Computed outward shift of the neighbours and maximum shift of a host atom of point defects in crystals that contain vanadium

I calculated outward shift of the neighbours and maximum shift of a host atom for 12 point defects in crystals that contain vanadium with r2SCAN, using VASP. The results are collected in the table below.

| crystal | crystal structure | defect | mean outward shift of neighbours (Å) | max. shift of a host atom (Å) |
|---|---|---|---|---|
| VSiC2 | P3m1 | Si-on-C antisite (next to 4 V), cell of 32 atoms | 0.332 | 0.703 |
| RbVBr3 | P6_3/mmc | V vacancy, cell of 29 atoms | 0.284 | 0.401 |
| HfV2 | cubic Laves | Hf-on-V antisite, cell of 24 atoms | 0.186 | 0.208 |
| ZrV2 | cubic Laves | Zr-on-V antisite, cell of 24 atoms | 0.160 | 0.167 |
| HfVO4 | Pmn2_1 | Hf-on-V antisite, cell of 24 atoms | 0.092 | 0.176 |
| TaVN2 | P-6 | Ta-on-V antisite (site 1 of 3), cell of 36 atoms | 0.040 | 0.048 |
| Ti3V2Si3 | P6_3/mcm | Ti-on-V antisite, cell of 32 atoms | 0.035 | 0.042 |
| V3Si | Pm-3n | Si-on-V antisite, cell of 32 atoms | 0.024 | 0.086 |
| V2AlC | P6_3/mmc | C vacancy, cell of 31 atoms | -0.002 | 0.018 |
| Ti5V3Si8 | Cmmm | Si vacancy (next to 4 Si, 6 Ti and 2 V), cell of 31 atoms | -0.013 | 0.089 |
| TaNbV2O8 | Cmm2 | Nb-on-V antisite (site 2 of 2), cell of 24 atoms | -0.024 | 0.127 |
| Nb2VCN2 | I4/mmm | C vacancy, cell of 29 atoms | -0.105 | 0.118 |

The largest value of outward shift of the neighbours in this set, 0.332 Å, is that of the Si-on-C antisite in VSiC2. The smallest, -0.105 Å, is that of the C vacancy in Nb2VCN2. The maximum shift of a host atom and the outward shift of the neighbours tend to rise together: a larger maximum shift of a host atom usually comes with a larger outward shift of the neighbours. This does not hold for the Nb-on-V antisite in TaNbV2O8 and the Ta-on-V antisite in TaVN2. Although the Nb-on-V antisite in TaNbV2O8 has the larger maximum shift of a host atom (0.127 Å against 0.048 Å), its outward shift of the neighbours of -0.024 Å is smaller than that of the Ta-on-V antisite in TaVN2, 0.040 Å.